### Films with (110) faces: ionisation energy and mean nearest-neighbour distance

I ran LDA calculations in the unnamed plane-wave code for 15 films with (110) faces. The table gives their ionisation energy and mean nearest-neighbour distance.

| crystal | crystal structure | film | ionisation energy (eV) | mean nearest-neighbour distance (Å) |
|---|---|---|---|---|
| AlAgTe2(110) | I-42d | 13.2 Å | 5.51 | 2.61 |
| TiO2(110) | C2/m | 10.6 Å | 7.61 | 1.81 |
| K3Sb(110) | Fm-3m | 11.6 Å | 2.89 | 3.43 |
| InSb(110) | zinc blende | 18.2 Å | 4.66 | 2.78 |
| Li2SiO3(110) | Cmc2_1 | 13.7 Å | 7.11 | 1.68 |
| MgV2O6(110) | C2/m | 12.7 Å | 7.61 | 1.73 |
| SiS2(110) | I-42d | 9.5 Å | 6.78 | 2.07 |
| AlN(110) | zinc blende | 4.6 Å | 5.39 | 1.81 |
| Ga2SbP(110) | – | 9 Å, P at the surface | 5.05 | 2.43 |
| PbTe(110) | rock salt | 9.0 Å | 4.88 | 3.01 |
| CaF2(110) | fluorite | 9.4 Å | 6.98 | 2.26 |
| BN(110) | zinc blende | 15.3 Å | 6.94 | 1.52 |
| Ga2SbAs(110) | – | 9 Å, As at the surface | 4.91 | 2.50 |
| In4Se3(110) | Pnnm | 9.3 Å | 4.84 | 2.70 |
| GaSb(110) | zinc blende | 4.3 Å | 4.98 | 2.58 |

The mean nearest-neighbour distance of K3Sb(110) is the largest here, 3.43 Å. The mean nearest-neighbour distance of BN(110) is the smallest, 1.52 Å. Ionisation energy and mean nearest-neighbour distance mostly move in opposite directions. Where the ionisation energy is higher, the mean nearest-neighbour distance is usually smaller. TiO2(110) and BN(110) go against this. TiO2(110) has the higher ionisation energy, 7.61 eV against 6.94 eV. Yet its mean nearest-neighbour distance is larger, 1.81 Å against 1.52 Å.